The numbers below are calculated, not measured: mean nearest-neighbour distance, formation energy and band gap for 6 crystals of space group Cm that contain nitrogen, obtained with PBE+D3 in CP2K.

```
crystal      mean nearest-neighbour distance (Å)  formation energy (eV/atom)  band gap (eV)
Ga4In2AsN5                                 2.047                       -0.19           0.00
Ga4In2As5N                                 2.354                       -0.19           0.00
Al2InN3                                    1.938                       -0.95           1.89
Al4GaInN6                                  1.916                       -1.06           2.39
Ga4In2As3N3                                2.155                       -0.14           0.00
Al2GaN3                                    1.903                       -1.20           3.34
```

In this set, Ga4In2As5N has the largest mean nearest-neighbour distance, 2.354 Å, and Al2GaN3 the smallest, 1.903 Å. Looking down the columns, crystals with a larger band gap usually show a smaller mean nearest-neighbour distance.